### Crystals of space group Cmmm that contain oxygen: calculated longitudinal speed of sound and transverse speed of sound

The longitudinal speed of sound and transverse speed of sound of 12 crystals of space group Cmmm that contain oxygen are listed in the table below. All values were calculated at the PET-OMat-S level with UPET.

```
crystal    longitudinal speed of sound (km/s)  transverse speed of sound (km/s)
MoSeO4                                   6.86                              3.38
NbRuO4                                   7.19                              3.55
BaNi3O4                                  4.92                              2.84
VGeO4                                    8.47                              4.79
Ir2RuWO8                                 6.21                              3.12
Re3MoO12                                 7.82                              4.42
TaV4RuO12                                7.56                              4.09
W2SO9                                    7.64                              4.70
VMnO4                                    8.35                              4.45
Ta3WO8                                   5.97                              3.13
Nb3WO8                                   7.17                              3.72
TiNbRu2O8                                7.47                              3.77
```

On the whole, crystals with a higher longitudinal speed of sound are found to have a higher transverse speed of sound. This tendency does not hold for NbRuO4 and Nb3WO8. Although NbRuO4 has the higher longitudinal speed of sound of the two (7.19 km/s against 7.17 km/s), its transverse speed of sound, 3.55 km/s, is lower than that of Nb3WO8, 3.72 km/s. A mean transverse speed of sound of 4.44 km/s is obtained for the 3 crystals that contain vanadium, and one of 3.63 km/s for the remaining crystals. The lowest transverse speed of sound is obtained for BaNi3O4, with 2.84 km/s, and the highest for VGeO4, with 4.79 km/s. The synthesizability of these crystals cannot be inferred from calculations of this kind, and a number of them exist only on paper.